Below are the lattice parameter c, formation energy and volume per atom of 6 crystals of space group P6_3/mcm, as calculated using r2SCAN in the unnamed code.

| crystal | c (Å) | formation energy (eV/atom) | volume per atom (Å³) |
|---|---|---|---|
| Y5Si3C | 6.4629 | -0.75 | 22.22 |
| Hf5Ge3 | 5.5338 | -0.73 | 18.96 |
| Y5Si3B | 6.3906 | -0.64 | 22.48 |
| Ta5Si3 | 5.2367 | -0.54 | 15.91 |
| Ta5Ge3 | 5.2994 | -0.31 | 16.60 |
| Ta5C3 | 5.0845 | 0.06 | 12.46 |

- Crystals whose volume per atom is larger mostly show a larger lattice parameter c as well.
- This does not hold for every pair. Y5Si3B has the larger volume per atom (22.48 Å³ against 22.22 Å³ for Y5Si3C), yet its lattice parameter c is smaller: 6.3906 Å against 6.4629 Å.
- The largest volume per atom belongs to Y5Si3B (22.48 Å³) and the smallest to Ta5C3 (12.46 Å³).
- In the series Ta5C3 12.46 Å³, Ta5Si3 15.91 Å³, Ta5Ge3 16.60 Å³, one element is replaced by the next one down its group, and the volume per atom increases every time.
- For the 3 entries that contain tantalum, the mean volume per atom is 14.99 Å³. The remaining entries have a mean of 21.22 Å³.